Maximum zone-centre phonon frequency without LO shift, bulk modulus and elastic constant C13 across crystals that contain iodine

Calculated values of maximum zone-centre phonon frequency without LO shift, bulk modulus and elastic constant C13 for 13 crystals that contain iodine follow. All runs used MACE-MPA-0+D3(BJ) in MACE.

| crystal | structure | max. phonon at Γ, no LO shift (cm⁻¹) | bulk modulus (GPa) | C13 (GPa) |
|---|---|---|---|---|
| BiSbI3Cl3 | P3 | 230.5 | 7.36 | 5.4 |
| BiSbI6 | R3 | 159.0 | 9.31 | 4.7 |
| Cs2RbI3 | I4/mmm | 78.4 | 10.37 | 2.3 |
| AgIO4 | I-42m | 746.3 | 15.13 | 13.4 |
| Li4I3Cl | P3m1 | 410.9 | 15.54 | 8.1 |
| Zn2PbI6 | R3m | 151.6 | 17.88 | 6.8 |
| AgBiSbI | R3m | 127.0 | 25.90 | 18.9 |
| Cu2ICl | P4mm | 192.0 | 29.76 | 20.6 |
| AgI | wurtzite | 124.9 | 30.06 | 25.6 |
| LaYGeI2 | R3m | 196.8 | 33.34 | 18.7 |
| AgBiAsI | R3m | 149.9 | 38.92 | 31.6 |
| BaYbPI | R3m | 232.0 | 39.42 | 28.9 |
| AgBiPI | R3m | 212.1 | 42.06 | 34.6 |

Bulk modulus and elastic constant C13 mostly rise together here. Cs2RbI3 runs against this: its bulk modulus is higher than that of BiSbI3Cl3 (10.37 GPa against 7.36 GPa), but its elastic constant C13 is lower (2.3 GPa against 5.4 GPa). The elastic constant C13 is highest for AgBiPI (34.6 GPa) and lowest for Cs2RbI3 (2.3 GPa). Mean elastic constant C13: 24.8 GPa for the 5 crystals that contain silver, 11.9 GPa for the rest. Series with one element replaced down its group: AgBiPI 34.6 GPa, AgBiAsI 31.6 GPa, AgBiSbI 18.9 GPa. Each step lowers the elastic constant C13. Some of these crystals exist only on paper, and calculations of this kind cannot show whether all of them can be made.